### Computed density and lattice parameter a for a set of crystals with the rock-salt structure that contain osmium

Listed below are the density and lattice parameter a of 6 crystals with the rock-salt structure that contain osmium, as obtained from calculations at the PBE level with VASP.

| crystal | density (g/cm³) | a (Å) |
|---|---|---|
| OsH | 19.2 | 4.05 |
| BeOs | 14.3 | 4.52 |
| OsF | 11.6 | 4.92 |
| HgOs | 16.2 | 5.43 |
| ErOs | 13.8 | 5.57 |
| CaOs | 7.8 | 5.80 |

Crystals with a larger lattice parameter a tend to have a lower density, although the trend is not without exceptions. One departure from the trend concerns HgOs and BeOs. With 5.43 Å against 4.52 Å, HgOs has the larger lattice parameter a, but its density (16.2 g/cm³) is higher than that of BeOs (14.3 g/cm³). OsH shows the highest density in the set, 19.2 g/cm³, while the lowest density, 7.8 g/cm³, is found for CaOs.